**Crystals of space group C2: bulk modulus, longitudinal speed of sound and transverse speed of sound**

This section reports calculated values of the bulk modulus, longitudinal speed of sound and transverse speed of sound for 8 crystals of space group C2. All calculations were carried out in UPET at the PET-OMAD-S level.

```
crystal       bulk modulus (GPa)  longitudinal speed of sound (km/s)  transverse speed of sound (km/s)
Ta3Nb3P4N2                   221                                 6.2                              3.40
Ti2WSi2Ge4                   147                                 6.0                              3.64
ScInCu2W4O16                 134                                 5.1                              2.53
Zn2Si2As3P                    76                                 5.5                              3.19
Si8GeSn3                      69                                 5.5                              3.04
Li2Al2TeSe3                   35                                 3.9                              2.05
AlAgSiTe2Se2                  33                                 3.4                              1.94
ZnHgSnSe2S2                   31                                 3.1                              1.75
```

Of all crystals listed, Ti2WSi2Ge4 shows the highest transverse speed of sound (3.64 km/s). At the other end of the range stands ZnHgSnSe2S2, with 1.75 km/s. Ordering the crystals by transverse speed of sound shows that the longitudinal speed of sound mostly follows. Those with a higher transverse speed of sound usually have a higher longitudinal speed of sound. A counterexample is provided by Ti2WSi2Ge4 and Ta3Nb3P4N2. The former has the higher transverse speed of sound, 3.64 km/s as opposed to 3.40 km/s, but the lower longitudinal speed of sound, 6.0 km/s as opposed to 6.2 km/s.